### Results table: distance to the site's neighbours and change in volume per atom of point defects in crystals that contain cobalt

Below are 15 point defects in crystals that contain cobalt with their distance to the site's neighbours and change in volume per atom, as calculated using SevenNet with SevenNet-l3i5.

```
crystal    crystal structure                      defect  mean distance to neighbours (Å)  change in volume (%)
Co3NiB2                 Cmmm  Ga-doped, cell of 36 atoms                            2.527                   1.2
FeCo5                     Cm                       5% Ru                            2.482                   1.4
CoCu2                 I4/mmm                      25% Fe                            2.531                  -0.1
MgCoGeO4                Imma  Na-doped, cell of 28 atoms                            2.223                   0.7
CoNiF4                  Cmmm  Fe-doped, cell of 24 atoms                            2.082                   0.8
Al6CoNi                P-6m2  Pt-doped, cell of 32 atoms                            2.673                   1.2
Sr2CoH6                Fm-3m  Sb-doped, cell of 36 atoms                            2.712                   0.0
CoIr                  P4/nmm                    6.25% Mn                            2.614                  -1.4
Co2NiCu3               P-3m1                      25% Pd                            2.623                   3.3
Al3CoNi                  R3m                    14.3% Zn                            2.691                   1.4
Co                       fcc  Ca-doped, cell of 27 atoms                            2.621                   3.3
Al7Co                   P2/m                    14.3% Ge                            2.911                   2.7
Fe2CoNi5                Pmmm  Al-doped, cell of 32 atoms                            2.522                   0.3
AlCo4SiO8              F-43m  Ga-doped, cell of 28 atoms                            2.017                   1.4
Co2NiSi6               P-3m1                    4.17% As                            2.356                   0.9
```

In this set, knowing the change in volume per atom of a crystal says little about its distance to the site's neighbours. Distance to the site's neighbours ranges from 2.017 Å for Ga-doped AlCo4SiO8 up to 2.911 Å for Al7Co with 14.3% Ge.